Crystals of two elements: density and volume per atom

For 16 crystals of two elements, we calculated density and volume per atom with PBE in VASP. The results are in the table.

```
crystal,structure,density (g/cm³),volume per atom (Å³)
Na3Li,Fm-3m,0.98,32.26
GaSb,P4/nmm,6.16,25.83
TiO2,C222_1,1.79,24.73
Si7Pb,Pm,3.73,22.47
ZnCd3,Cu3Au type,7.95,21.03
MgAl,P4/mmm,2.21,19.25
YN,P6_3/mmc,4.96,17.24
Cu2S,Cmcm,5.21,16.90
AlW,R-3m,11.10,15.76
Ni3Au5,P4mm,15.76,15.29
Ta3Cu5,P-6m2,11.88,15.04
PdRh,Pmmm,11.86,14.65
Hf3O8,Cmmm,7.22,13.88
CoIr3,Imm2,19.05,13.85
Nb6C5,C2/m,7.62,12.24
NiCu11,P-6m2,8.81,11.89
```

Across the table, the volume per atom ranges from 11.89 Å³ for NiCu11 to 32.26 Å³ for Na3Li. A larger volume per atom tends to go with a lower density. Compare Ni3Au5 and Nb6C5. Ni3Au5 has a larger volume per atom (15.29 Å³, against 12.24 Å³ for Nb6C5), but a higher density (15.76 g/cm³, against 7.62 g/cm³). Why is Ni3Au5 denser than Nb6C5 when its volume per atom is larger? Its mean atomic mass is higher: 145.12 u against 56.14 u. Density is mean atomic mass over volume per atom. GaSb and MgAl are also an exception. GaSb has the larger volume per atom (25.83 Å³ against 19.25 Å³), but its density is higher: 6.16 g/cm³ against 2.21 g/cm³. For GaSb, the mean atomic mass is 95.74 u. For MgAl, it is 25.64 u. Because density is mean atomic mass divided by volume per atom, these heavier atoms make GaSb the denser one despite its larger volume per atom. Compare Hf3O8 and CoIr3. Their volume per atom is almost the same, 13.88 Å³ and 13.85 Å³, but the density differs: 7.22 g/cm³ against 19.05 g/cm³. The densities here are likely slightly too low. PBE usually gives volumes slightly larger than measured.